### Results for crystals of space group R32: density and maximum zone-centre phonon frequency without LO shift

For 11 crystals of space group R32, the table shows the density and maximum zone-centre phonon frequency without LO shift. These were obtained from MACE-MPA-0 calculations in MACE.

```
crystal      density (g/cm³)  max. phonon at Γ, no LO shift (cm⁻¹)
SrSc2SnO6              4.845                                   703
Ba2Au3Sb3O8            8.328                                   347
Ni3S2                  5.945                                   275
ZnSnO3                 6.508                                   630
CaZrRu2O6              6.321                                   591
SnSiO3                 5.623                                   730
LaSc2InO6              5.520                                   640
Ta3Nb3Si2             11.035                                   268
Hf3Nb3Si2             10.333                                   212
CaZrAl2O6              4.616                                   767
Ni5Sn                  9.312                                   260
```

The density of Ta3Nb3Si2 is 11.035 g/cm³, the highest in the table. The density of CaZrAl2O6 is 4.616 g/cm³, the lowest. Crystals with a higher maximum zone-centre phonon frequency without LO shift mostly have a lower density. There are exceptions. Compare ZnSnO3 with Ni3S2. The maximum zone-centre phonon frequency without LO shift is higher for ZnSnO3 (630 cm⁻¹) than for Ni3S2 (275 cm⁻¹). Still, the density of ZnSnO3 is higher, at 6.508 g/cm³ against 5.945 g/cm³. Among the crystals, 7 contain oxygen. Their mean density is 5.966 g/cm³, against 9.156 g/cm³ for the rest.